**Calculated density and mean nearest-neighbour distance of crystals that contain bismuth**

The table below gives the density and mean nearest-neighbour distance of 11 crystals that contain bismuth, as calculated with PBE in GPAW. The mean atomic mass given in the table is determined by the composition alone and does not derive from the calculations.

| crystal | structure | density (g/cm³) | mean nearest-neighbour distance (Å) | mean atomic mass (u) |
|---|---|---|---|---|
| TaNb3Bi4 | C2 | 11.6 | 2.883 | 161.9 |
| LiCeBi | half-Heusler | 7.4 | 2.958 | 118.7 |
| TiZnBi2 | P3m1 | 7.2 | 2.789 | 132.8 |
| KBi2 | cubic Laves | 6.9 | 3.591 | 152.4 |
| GeBi2Te2S2 | I-4m2 | 6.7 | 2.858 | 115.7 |
| KNb2BiO6 | P4/mmm | 6.6 | 2.184 | 53.0 |
| GeBi2Te2Se2 | Imm2 | 6.6 | 2.775 | 129.1 |
| GeBiSbTe4 | P2 | 6.4 | 2.884 | 130.5 |
| Na4Bi3SbSe8 | R-3m | 5.6 | 2.972 | 92.0 |
| CaIn2BiP | P6_3mc | 5.6 | 2.845 | 101.9 |
| Mg6Bi3Sb | Cm | 5.3 | 2.946 | 89.5 |

Within this set of crystals, the mean nearest-neighbour distance shows no evident dependence on the mean atomic mass. The mean nearest-neighbour distance ranges from 2.184 Å for KNb2BiO6 to 3.591 Å for KBi2.